# Calculated volume per atom and minimum direct gap of crystals of space group P4/mmm

Listed below are 11 crystals of space group P4/mmm with their volume per atom and minimum direct gap, as obtained from PBE calculations in VASP. Mean atomic masses are taken from the formulas, not from the calculations.

```
crystal,mean atomic mass (u),volume per atom (Å³),minimum direct gap (eV)
Cs6IBrO2,104,41.7,0.317
ScAlN2,25,10.2,0.726
KTi2AlO6,26,11.5,1.230
Ce3TiO8,50,12.6,1.426
SrSn2PbO6,63,14.0,1.871
CsAgF2,70,22.5,1.874
La2YScO6,51,14.8,1.957
Ca2TiSiO6,25,10.5,2.282
CsYZr2O6,50,14.5,2.891
Li6Se2ICl,36,23.0,3.534
Cs2BrCl,95,39.8,4.447
```

The largest volume per atom in the table belongs to Cs6IBrO2 (41.7 Å³), the smallest volume per atom to ScAlN2 (10.2 Å³). Where the mean atomic mass is higher, the volume per atom is mostly larger as well. An exception is SrSn2PbO6: its mean atomic mass is higher than that of Li6Se2ICl (63 u against 36 u), but its volume per atom is smaller (14.0 Å³ against 23.0 Å³). Splitting the table into the 4 crystals that contain caesium and the rest gives a mean volume per atom of 29.6 Å³ for the first group and 13.8 Å³ for the second. The calculations say nothing about whether all of these crystals can be prepared. Some are purely hypothetical.